## Crystals of space group P4/mbm, Young's modulus, density and bulk modulus

Values for Young's modulus, density and bulk modulus of 6 crystals of space group P4/mbm come from SevenNet-l3i5 calculations run in SevenNet 0.13.0.

| crystal | Young's modulus (GPa) | density (g/cm³) | bulk modulus (GPa) |
|---|---|---|---|
| Ca3In2 | 32.18 | 3.62 | 30.29 |
| Ca3Ag2 | 32.93 | 3.79 | 32.75 |
| GeSeS | 53.24 | 4.63 | 64.43 |
| Th3Pb2 | 57.94 | 11.48 | 73.00 |
| LiTaO3 | 238.66 | 6.72 | 147.63 |
| Cr3B2 | 380.05 | 6.52 | 300.12 |

Where the density is higher, the bulk modulus is mostly higher as well. Compare Th3Pb2 and Cr3B2: the density of Th3Pb2 is higher (11.48 g/cm³ against 6.52 g/cm³), while its bulk modulus is lower (73.00 GPa against 300.12 GPa). Th3Pb2 has the highest density (11.48 g/cm³), Ca3In2 the lowest (3.62 g/cm³).